## Crystals of two elements: Debye temperature, product of resistivity and mean free path and volume per atom

Here 10 crystals of two elements appear with their Debye temperature, product of resistivity and mean free path and volume per atom, each computed with PBEsol using Quantum ESPRESSO.

| crystal | structure | elastic Debye temperature (K) | resistivity × mean free path (×10⁻¹⁶ Ω m²) | volume per atom (Å³) |
|---|---|---|---|---|
| FeCo | CsCl type | 519.5 | 7.38 | 11.0 |
| LiPd | WC type | 331.4 | 10.26 | 13.5 |
| YB2 | P6/mmm | 800.3 | 11.16 | 11.8 |
| AlNi | CsCl type | 525.5 | 7.24 | 11.7 |
| NiPd | P4/mmm | 396.4 | 4.43 | 12.6 |
| TaC | rock salt | 591.3 | 6.96 | 10.9 |
| TaAs2 | I4/mmm | 373.7 | 7.53 | 16.4 |
| NbRh | P4/mmm | 392.2 | 5.63 | 15.3 |
| ZnPd | P4/mmm | 338.4 | 10.89 | 13.7 |
| LiIr | WC type | 325.8 | 7.89 | 13.1 |

- YB2 has the highest Debye temperature in the table, 800.3 K, and LiIr the lowest, 325.8 K.
- A larger volume per atom tends to go with a lower Debye temperature.
- TaAs2 breaks the pattern relative to LiIr. Its volume per atom is larger (16.4 Å³ against 13.1 Å³), and still its Debye temperature is higher (373.7 K against 325.8 K).